Table of calculated lattice parameter a and maximum zone-centre phonon frequency without LO shift: crystals of space group P3m1 that contain nitrogen

Listed below are 6 crystals of space group P3m1 that contain nitrogen together with their lattice parameter a and maximum zone-centre phonon frequency without LO shift. Each value comes from a calculation with PBEsol in Quantum ESPRESSO 7.5.

```json
[
  {"crystal": "Al3P2N", "a (Å)": 3.6031, "max. phonon at Γ, no LO shift (cm⁻¹)": 667.00},
  {"crystal": "YScIn2N4", "a (Å)": 3.6410, "max. phonon at Γ, no LO shift (cm⁻¹)": 625.34},
  {"crystal": "ScGaIn2N4", "a (Å)": 3.4314, "max. phonon at Γ, no LO shift (cm⁻¹)": 651.87},
  {"crystal": "InBN2", "a (Å)": 3.0346, "max. phonon at Γ, no LO shift (cm⁻¹)": 1138.15},
  {"crystal": "AlGa2N3", "a (Å)": 3.1526, "max. phonon at Γ, no LO shift (cm⁻¹)": 747.38},
  {"crystal": "AlWN2", "a (Å)": 2.9703, "max. phonon at Γ, no LO shift (cm⁻¹)": 771.54}
]
```

The maximum zone-centre phonon frequency without LO shift and the lattice parameter a mostly move in opposite directions. A crystal with a higher maximum zone-centre phonon frequency without LO shift usually has a smaller lattice parameter a. One exception: Al3P2N has a higher maximum zone-centre phonon frequency without LO shift than ScGaIn2N4 (667.00 cm⁻¹ against 651.87 cm⁻¹), while the lattice parameter a of Al3P2N is larger (3.6031 Å against 3.4314 Å).